The table below lists the band gap, density and volume per atom of 9 crystals that contain aluminium, calculated with PBE+D3(BJ) in CP2K. The mean atomic mass needed no calculation beyond the formula.

| crystal | structure | mean atomic mass (u) | band gap (eV) | density (g/cm³) | volume per atom (Å³) |
|---|---|---|---|---|---|
| Al3Ga2BiAs4 | R3m | 72.9 | 0.0 | 4.91 | 24.669 |
| Al2SbP | P-4m2 | 51.7 | 0.6 | 3.51 | 24.445 |
| Al5SbAs3P | Cm | 51.2 | 1.1 | 3.62 | 23.475 |
| AlGaIn2Se6 | R3 | 80.0 | 0.0 | 5.67 | 23.417 |
| GaAlP2 | R3m | 39.7 | 1.6 | 3.24 | 20.305 |
| AlGaAsN | Pmm2 | 46.4 | 0.0 | 4.75 | 16.231 |
| Al2B2AsPN2 | P-6m2 | 26.2 | 0.0 | 2.99 | 14.557 |
| AlB3N4 | Pmm2 | 14.4 | 2.4 | 2.34 | 10.227 |
| AlCuO2 | R-3m | 30.6 | 1.7 | 5.07 | 10.031 |

Crystals with a larger volume per atom mostly had a higher mean atomic mass as well, though not in every case. The trend did not hold for Al2SbP and AlGaIn2Se6: Al2SbP had the larger volume per atom (24.445 Å³, against 23.417 Å³ for AlGaIn2Se6), but its mean atomic mass, 51.7 u, was lower than that of AlGaIn2Se6, 80.0 u. At the top of the range for volume per atom was Al3Ga2BiAs4 with 24.669 Å³. At the bottom was AlCuO2 with 10.031 Å³.